Using the unnamed code and PBE+D3(BJ), the elastic constant C44, longitudinal speed of sound and Poisson's ratio were calculated for 12 crystals of two elements. The results are tabulated below.

```
crystal             C44 (GPa)  longitudinal speed of sound (km/s)  Poisson's ratio
PtPb2 (P-3m1)            23.4                                2.30            0.376
HgSe (zinc blende)       19.8                                2.87            0.382
PdBi2 (I4/mmm)           22.9                                2.89            0.356
TeSe3 (P3_121)           34.3                                2.96            0.264
PtSn2 (P-3m1)            34.3                                3.04            0.359
PtTe2 (CdI2 type)        45.0                                3.52            0.262
Ge3As4 (P-43m)           36.7                                4.23            0.257
Si3As4 (P-43m)           52.7                                5.30            0.229
ZnO (zinc blende)        62.3                                5.78            0.371
AgRu3 (Cu3Au type)      143.0                                5.85            0.294
RuSe2 (Pa-3)             81.6                                5.91            0.231
PdRu3 (Cu3Au type)      209.3                                6.53            0.254
```

A higher elastic constant C44 usually goes with a higher longitudinal speed of sound in this table. The trend does not hold for PtPb2 and HgSe. Although the elastic constant C44 of PtPb2 is higher (23.4 GPa compared with 19.8 GPa), its longitudinal speed of sound of 2.30 km/s is lower than the 2.87 km/s of HgSe. Of all entries, PdRu3 shows the highest elastic constant C44 (209.3 GPa). At the other end stands HgSe, with 19.8 GPa. For the 3 entries that contain ruthenium, the elastic constant C44 averages 144.6 GPa. The corresponding mean for the other entries is 36.8 GPa.